Calculated change in volume per atom and distance to the site's neighbours of boron-doped crystals

For 8 boron-doped crystals, we calculated the change in volume per atom and distance to the site's neighbours with MACE-MPA-0, using MACE 0.3.16. The results are collected in the table below.

| crystal | crystal structure | defect | change in volume (%) | mean distance to neighbours (Å) |
|---|---|---|---|---|
| InP | zinc blende | B-doped, cell of 32 atoms | -4.062 | 2.135 |
| Si3N4 | P6_3/m | B-doped, cell of 28 atoms | -2.544 | 1.612 |
| Ta3AlC2 | P6_3/mmc | B-doped, cell of 48 atoms | 0.532 | 2.220 |
| Hf4CN3 | Cmmm | B-doped, cell of 32 atoms | 1.021 | 2.313 |
| SiO2 | P4_2/mnm | B-doped, cell of 24 atoms | 1.375 | 1.945 |
| KNb4O5F | P4/mmm | B-doped, cell of 33 atoms | 1.451 | 2.141 |
| HfN | zinc blende | B-doped, cell of 32 atoms | 2.167 | 2.218 |
| SnSiO4 | Cmmm | B-doped, cell of 24 atoms | 3.031 | 1.953 |

The change in volume per atom ranges from -4.062 % for B-doped InP to 3.031 % for B-doped SnSiO4. No systematic connection between the change in volume per atom and the distance to the site's neighbours is apparent in these results. A mean change in volume per atom of 1.952 % is found for the 3 crystals that contain oxygen, compared with -0.577 % for the rest.